**Crystals of two elements, calculated elastic constant C44 and Debye temperature**

The table lists elastic constant C44 and Debye temperature for 10 crystals of two elements, calculated with PET-OMAD-S in UPET 0.3.1.

| crystal | structure | C44 (GPa) | elastic Debye temperature (K) |
|---|---|---|---|
| SiSn2 | I4_1/amd | 15 | 229.7 |
| RhRe | P4/mmm | 213 | 448.4 |
| In2Se3 | R-3c | 12 | 192.2 |
| ZrPd3 | Cu3Au type | 99 | 370.9 |
| GeTe | rock salt | 16 | 247.2 |
| KF | rock salt | 14 | 328.6 |
| SiC | R-3m | 110 | 1051.2 |
| Ta4W5 | P-3m1 | 79 | 269.4 |
| CdTe | zinc blende | 19 | 157.5 |
| LiIn3 | Cu3Au type | 14 | 174.9 |

The highest elastic constant C44 belongs to RhRe (213 GPa), the lowest elastic constant C44 to In2Se3 (12 GPa). A higher elastic constant C44 generally goes with a higher Debye temperature here, though not in every case. CdTe and KF go against this: CdTe has the higher elastic constant C44 (19 GPa against 14 GPa) but the lower Debye temperature (157.5 K against 328.6 K).